Calculated values: volume per atom and density of elemental crystals

We calculated the volume per atom and density of 8 elemental crystals with rSCAN in ABACUS 3.10.1. The table collects the results.

```
crystal,volume per atom (Å³),density (g/cm³)
W (bcc),15.3,20.0
Au (fcc),17.4,18.8
Ta (bcc),17.2,17.5
Mo (bcc),15.6,10.2
Ge (I4_1/amd),18.1,6.7
V (bcc),13.1,6.4
Sn (diamond),34.9,5.7
Al (fcc),15.6,2.9
```

W has the highest density in the table (20.0 g/cm³), and Al has the lowest density (2.9 g/cm³). For these crystals, volume per atom and density are not clearly related. For each crystal, density equals the mean atomic mass divided by the volume per atom. The factor 1.6605 converts u/Å³ to g/cm³. For W and Al, the volume per atom is almost the same (15.3 Å³, 15.6 Å³), while the density differs clearly (20.0 g/cm³, 2.9 g/cm³).